Rhodium vacancies in crystals that contain rhodium and their computed density of states near the Fermi level and outward shift of the neighbours

The values of density of states near the Fermi level and outward shift of the neighbours below were calculated, not measured. They cover 7 rhodium vacancies in crystals that contain rhodium and were obtained with r2SCAN in VASP.

| crystal | crystal structure | defect | DOS within 0.4 eV of the Fermi level (states/eV per atom) | mean outward shift of neighbours (Å) |
|---|---|---|---|---|
| AlRh3 | P6_3/mmc | Rh vacancy, cell of 23 atoms | 0.9 | 0.0 |
| LaRh3B2 | P6/mmm | Rh vacancy, cell of 35 atoms | 0.4 | 0.0 |
| Rh2Bi | antifluorite | Rh vacancy, cell of 23 atoms | 0.5 | -0.1 |
| RhO2 | P4_2/mnm | Rh vacancy, cell of 23 atoms | 0.7 | 0.1 |
| Al3NiPtRh | P4mm | Rh vacancy, cell of 23 atoms | 0.4 | -0.1 |
| Rh | fcc | Rh vacancy, cell of 26 atoms | 1.4 | 0.0 |
| LiAl2Rh | Heusler | Rh vacancy, cell of 31 atoms | 0.3 | 0.1 |

In these data, the density of states near the Fermi level does not follow the outward shift of the neighbours in any clear way. The highest density of states near the Fermi level belongs to the Rh vacancy in Rh. The lowest belongs to the Rh vacancy in LiAl2Rh.